**Computed volume per atom, density, minimum optical phonon frequency and maximum zone-centre phonon frequency without LO shift of selected crystals that contain oxygen**

The volume per atom, density, minimum optical phonon frequency and maximum zone-centre phonon frequency without LO shift shown for the following 6 crystals that contain oxygen were obtained by calculation, with rigid-ion Morse as the method and LAMMPS as the code.

```
crystal     structure  volume per atom (Å³)  density (g/cm³)  min. optical phonon at Γ (cm⁻¹)  max. phonon at Γ, no LO shift (cm⁻¹)
Ba3Zr2SnO9      P-3m1                14.525            6.533                           103.91                                   897
SrCaSn2O6        Amm2                13.212            5.795                           −29.96                                   781
LiCrO2           R-3m                 8.794            4.293                           261.93                                   779
MgCoO2         Pmc2_1                12.021            3.980                            95.68                                   614
Ca2ZrO4        I4/mmm                14.623            3.818                           −99.41                                   978
CaSc2TiO6        Imm2                12.217            3.722                            48.36                                   811
```

At 978 cm⁻¹, the maximum zone-centre phonon frequency without LO shift of Ca2ZrO4 is the highest in the set. At the other end is MgCoO2, with 614 cm⁻¹. In most cases, a crystal whose volume per atom is larger also has a higher maximum zone-centre phonon frequency without LO shift. For SrCaSn2O6 and CaSc2TiO6, the relation is reversed. The volume per atom of SrCaSn2O6 is larger (13.212 Å³ against 12.217 Å³), but its maximum zone-centre phonon frequency without LO shift is lower (781 cm⁻¹ against 811 cm⁻¹). The crystals MgCoO2 and CaSc2TiO6 have nearly the same volume per atom (12.021 Å³ and 12.217 Å³), but clearly different values of the maximum zone-centre phonon frequency without LO shift: 614 cm⁻¹ and 811 cm⁻¹. Imaginary phonon frequencies are given here as negative values. A structure with one or more of them is not stable in this form.